## Surface energy and mean nearest-neighbour distance for films that contain copper

For 12 films that contain copper I ran MACE-MPA-0+D3(BJ) calculations in MACE. The table shows the resulting surface energy and mean nearest-neighbour distance.

```
crystal         crystal structure    film  surface energy (J/m²)  mean nearest-neighbour distance (Å)
AlInCu2O4(010)               C2/m   6.1 Å                  1.078                               1.8755
Cu2O(111)                   Pn-3m   7.3 Å                  1.181                               1.8508
CsCuO(100)                   Cmcm   8.9 Å                  0.374                               2.2225
Cu2GeSe3(010)                  Cc  17.9 Å                  0.645                               2.3734
Cu2GeS3(010)                   Cc  11.3 Å                  0.748                               2.2317
CuBiSeO(100)               P4/nmm   7.9 Å                  0.756                               2.3003
RbKCu2O4(010)                Amm2  11.7 Å                  0.406                               2.0526
ScInCu2O4(010)               C2/m   6.5 Å                  1.213                               1.8967
CuInS2(110)                 I-42d   7.8 Å                  0.673                               2.3058
InCuO2(11-20)            P6_3/mmc   8.4 Å                  1.126                               1.9165
LaCuO2(10-10)                R-3m   7.8 Å                  1.675                               1.9000
ScAlCu2O4(010)               C2/m   7.6 Å                  1.334                               1.8641
```

As a rough trend, the entries with a larger mean nearest-neighbour distance have a lower surface energy. It doesn't hold for every pair. For CuBiSeO(100) I get a mean nearest-neighbour distance of 2.3003 Å and a surface energy of 0.756 J/m², for RbKCu2O4(010) a mean nearest-neighbour distance of 2.0526 Å and a surface energy of 0.406 J/m², so CuBiSeO(100) has the larger mean nearest-neighbour distance but its surface energy is higher.

The mean nearest-neighbour distance of InCuO2(11-20) (1.9165 Å) is very close to that of LaCuO2(10-10) (1.9000 Å). Their surface energy is not: I get 1.126 J/m² and 1.675 J/m². Cu2GeSe3(010) has the largest mean nearest-neighbour distance in the table at 2.3734 Å, and Cu2O(111) has the smallest mean nearest-neighbour distance at 1.8508 Å.